### Distance to the site's neighbours and substitution energy for chlorine-doped crystals

The table below covers 10 chlorine-doped crystals. For each one it gives the distance to the site's neighbours and substitution energy as I computed them with PBEsol in the unnamed plane-wave code.

```
crystal	crystal structure	defect	mean distance to neighbours (Å)	substitution energy (eV)
Cd3Hg3Te4Se2	Cm	Cl-doped, cell of 24 atoms	2.9943	0.14
Mg2GaCuSe4	I-42m	Cl-doped, cell of 40 atoms	2.6525	0.38
Pt2TeSe2S	Cm	Cl-doped, cell of 36 atoms	2.6098	0.44
Ta3NbS8	–	Cl-doped, sheet, cell of 36 atoms	2.5600	-0.75
BaSrTi2O6	R3m	Cl-doped, cell of 30 atoms	2.4423	2.97
HfTi2N3	P-3m1	Cl-doped, cell of 24 atoms	2.4055	3.37
KNaTa2O6	P4/mmm	Cl-doped, cell of 40 atoms	2.3939	3.67
Ba2LaRuO6	R-3	Cl-doped, cell of 30 atoms	2.3932	1.20
Mg2SiO4	P-3m1	Cl-doped, cell of 42 atoms	2.3446	5.36
ZnWO4	P2/c	Cl-doped, cell of 24 atoms	2.2779	3.31
```

I see a tendency for a higher substitution energy to come with a smaller distance to the site's neighbours, with a few entries that don't follow it. It doesn't hold for every pair. For Cl-doped Mg2GaCuSe4 I get a substitution energy of 0.38 eV and a distance to the site's neighbours of 2.6525 Å, for Cl-doped Ta3NbS8 a substitution energy of -0.75 eV and a distance to the site's neighbours of 2.5600 Å, so Cl-doped Mg2GaCuSe4 has the higher substitution energy but its distance to the site's neighbours is larger. The defects are neutral, and their energies refer to atoms exchanged with the pure elements.